## Values of band gap, electron affinity, mean nearest-neighbour distance and ionisation energy obtained for films that contain oxygen

Calculations with PBEsol in Quantum ESPRESSO gave the band gap, electron affinity, mean nearest-neighbour distance and ionisation energy of 15 films that contain oxygen, which are collected in the table below.

| crystal | crystal structure | film | band gap (eV) | electron affinity (eV) | mean nearest-neighbour distance (Å) | ionisation energy (eV) |
|---|---|---|---|---|---|---|
| ScTaO4(110) | I4_1md | 4.8 Å | 4.342 | 3.6 | 1.897 | 7.982 |
| ZrO2(100) | P4_2/mnm | 9.7 Å | 3.972 | 3.6 | 2.007 | 7.597 |
| ZrTiO4(010) | Pc | 9.9 Å | 3.610 | 4.0 | 1.893 | 7.583 |
| Al2SiGeO7(010) | Cm | 11.8 Å | 2.919 | 4.2 | 1.716 | 7.135 |
| YAlO3(11-20) | R-3c | 10.5 Å | 4.113 | 2.5 | 1.934 | 6.586 |
| Si5Se2O8(0001) | – | 9 Å, Se at the surface | 2.377 | 4.1 | 1.681 | 6.463 |
| Ti5Se2O8(001) | – | 12 Å, Se at the surface | 0.448 | 5.7 | 1.993 | 6.192 |
| MgO(10-10) | P6_3/mmc | 9.1 Å | 3.078 | 2.2 | 1.989 | 5.312 |
| AlAgO2(11-20) | P6_3/mmc | 4.3 Å | 1.539 | 3.7 | 1.866 | 5.286 |
| Mg2CdO3(010) | Immm | 6.7 Å | 1.858 | 3.2 | 2.148 | 5.059 |
| AlInCu2O4(10-10) | P-3m1 | 13.3 Å | 0.419 | 4.5 | 1.883 | 4.902 |
| AlCuO2(11-20) | P6_3/mmc | 5.7 Å | 1.590 | 3.2 | 1.809 | 4.773 |
| Mg3ZnO4(11-20) | R-3m | 4.5 Å | 0.684 | 3.7 | 2.034 | 4.336 |
| BaSr4O5(010) | Immm | 10.4 Å | 2.413 | 1.1 | 2.496 | 3.548 |
| Sr2Cd3O5(001) | – | 12 Å, Sr at the surface | 0.536 | 2.3 | 2.347 | 2.878 |

Of the crystals in the table, ScTaO4(110) had the highest ionisation energy, at 7.982 eV, and Sr2Cd3O5(001) the lowest, at 2.878 eV. The table showed a tendency for the band gap to be larger in crystals where the ionisation energy was higher. Compared with BaSr4O5(010), Ti5Se2O8(001) had a higher ionisation energy, 6.192 eV against 3.548 eV, and yet a smaller band gap, 0.448 eV against 2.413 eV, contrary to the tendency. The crystals YAlO3(11-20) and Si5Se2O8(0001) had nearly the same ionisation energy (6.586 eV and 6.463 eV) but clearly different values of band gap (4.113 eV and 2.377 eV).